### Films with (110) faces: ionisation energy and minimum direct gap

We calculate the ionisation energy and minimum direct gap of 7 films with (110) faces with RPBE in GPAW, and the following table reports the results. The crystal structures used here come from an earlier relaxation with LDA.

```
crystal,crystal structure,film,ionisation energy (eV),minimum direct gap (eV)
LuScAl2N4(110),–,"8 Å, Lu at the surface",2.15,0.5
ScAlN2(110),–,"8 Å, Sc at the surface",3.36,1.4
PbTe(110),rock salt,4.5 Å,4.34,1.3
InSb(110),zinc blende,4.6 Å,4.50,1.5
ScAl2GaN4(110),–,"8 Å, Ga at the surface",4.72,1.4
Ta2O5(110),Cmmm,3.7 Å,6.53,2.8
TiO2(110),P4_2/mnm,12.9 Å,7.23,2.2
```

Ta2O5(110) shows the largest minimum direct gap in the table (2.8 eV), while LuScAl2N4(110) shows the smallest (0.5 eV). The minimum direct gap and the ionisation energy largely move together: where the minimum direct gap is larger, the ionisation energy is usually higher too. Compare ScAlN2(110) with PbTe(110). The minimum direct gap of ScAlN2(110) is larger (1.4 eV against 1.3 eV), while its ionisation energy is lower (3.36 eV against 4.34 eV). The mean minimum direct gap is 1.1 eV among the 3 crystals that contain scandium and 1.9 eV among the others.